For 6 films that contain boron, the ionisation energy and mean nearest-neighbour distance were calculated with r2SCAN in VASP 6.6.1. The results are listed in the table below.

```
crystal     crystal structure    film  ionisation energy (eV)  mean nearest-neighbour distance (Å)
BP(110)           zinc blende  11.2 Å                     5.7                                1.932
NaBF4(001)               Cmcm  13.8 Å                     9.8                                1.548
B6P(0001)                R-3m   7.9 Å                     5.7                                1.725
BSb(110)          zinc blende   9.2 Å                     4.9                                2.242
BAs(110)          zinc blende  11.8 Å                     5.3                                2.045
BN(110)           zinc blende   7.7 Å                     6.8                                1.511
```

The ionisation energy is highest for NaBF4(001) (9.8 eV) and lowest for BSb(110) (4.9 eV). Sorted by ionisation energy, the crystals fall roughly into the reverse order by mean nearest-neighbour distance. A higher ionisation energy usually comes with a smaller mean nearest-neighbour distance. Compare NaBF4(001) (ionisation energy 9.8 eV, mean nearest-neighbour distance 1.548 Å) with BN(110) (ionisation energy 6.8 eV, mean nearest-neighbour distance 1.511 Å). The ionisation energy is higher for NaBF4(001), but the mean nearest-neighbour distance is larger, contrary to the tendency.